# Calculated volume per atom and effective electron mass for crystals of space group R-3m

For 18 crystals of space group R-3m, the volume per atom and effective electron mass were calculated with PBE+D3(BJ) using VASP 6.6.1. The values are given below.

```
crystal	volume per atom (Å³)	electron mass (mₑ)
HfNCl	16.84	0.959
CaCl2	27.17	0.928
ZrNCl	17.18	0.852
MnBi2Te4	30.50	0.771
MgAl2S4	20.18	0.471
HgPbI4	38.76	0.458
CsNaF2	19.30	0.433
CdPbI4	38.41	0.424
InAgCl4	23.44	0.410
MgCl2	22.05	0.378
CdCl2	25.01	0.372
Si3Ge3N8	9.21	0.352
PbBi6S10	25.52	0.230
Bi2S3	25.47	0.197
GaS	21.50	0.192
ZnGa2S4	20.08	0.192
Tl2O	23.06	0.149
BiSbTeSe2	28.88	0.114
```

When effective electron mass is compared with volume per atom, no clear pattern is found for these crystals. A mean effective electron mass of 0.721 mₑ is obtained for the 3 crystals that contain nitrogen, compared with 0.381 mₑ for the others. Of all entries, HfNCl has the largest effective electron mass, at 0.959 mₑ, while BiSbTeSe2 has the smallest effective electron mass, at 0.114 mₑ.